### Transverse speed of sound, bulk modulus, density and Young's modulus for crystals that contain strontium

For 12 crystals that contain strontium, the table shows transverse speed of sound, bulk modulus, density and Young's modulus. These are results of PET-MAD-S 1.6 calculations run in UPET.

| crystal | structure | transverse speed of sound (km/s) | bulk modulus (GPa) | density (g/cm³) | Young's modulus (GPa) |
|---|---|---|---|---|---|
| SrB6 | Pm-3m | 5.549 | 132.04 | 3.5 | 251.5 |
| BaSrSi4 | C222_1 | 2.826 | 56.09 | 3.8 | 77.8 |
| Sr2Li2AsP | Pmm2 | 2.780 | 41.79 | 3.5 | 66.8 |
| BaSrF4 | P4/nmm | 2.590 | 66.48 | 4.6 | 80.8 |
| Sr2Al3Ge3PbH3 | R3 | 2.533 | 45.57 | 4.8 | 75.6 |
| Sr3CdF8 | C2/m | 2.444 | 80.86 | 4.8 | 76.3 |
| SrCa3Hg2Sn2 | P-4m2 | 2.415 | 41.02 | 6.1 | 82.3 |
| SrZnNF | P4/nmm | 2.335 | 85.42 | 5.4 | 79.5 |
| Sr4AlIn3Sn4 | P3m1 | 2.090 | 37.34 | 5.4 | 58.1 |
| SrWO4 | I4_1/amd | 2.079 | 67.65 | 5.5 | 63.7 |
| SrCa3Zn2As4 | Amm2 | 1.966 | 37.92 | 3.7 | 37.8 |
| Sr2Pb2Bi3Cl3 | Cm | 1.135 | 26.63 | 6.4 | 22.6 |

As a rule, though with exceptions, a crystal with a higher transverse speed of sound here has a lower density. SrCa3Hg2Sn2 goes against this. Its transverse speed of sound is higher than that of SrCa3Zn2As4 (2.415 km/s against 1.966 km/s), yet its density is higher (6.1 g/cm³ against 3.7 g/cm³). The transverse speed of sound hardly differs between Sr3CdF8 and SrCa3Hg2Sn2, 2.444 km/s and 2.415 km/s. Their density does: 4.8 g/cm³ and 6.1 g/cm³.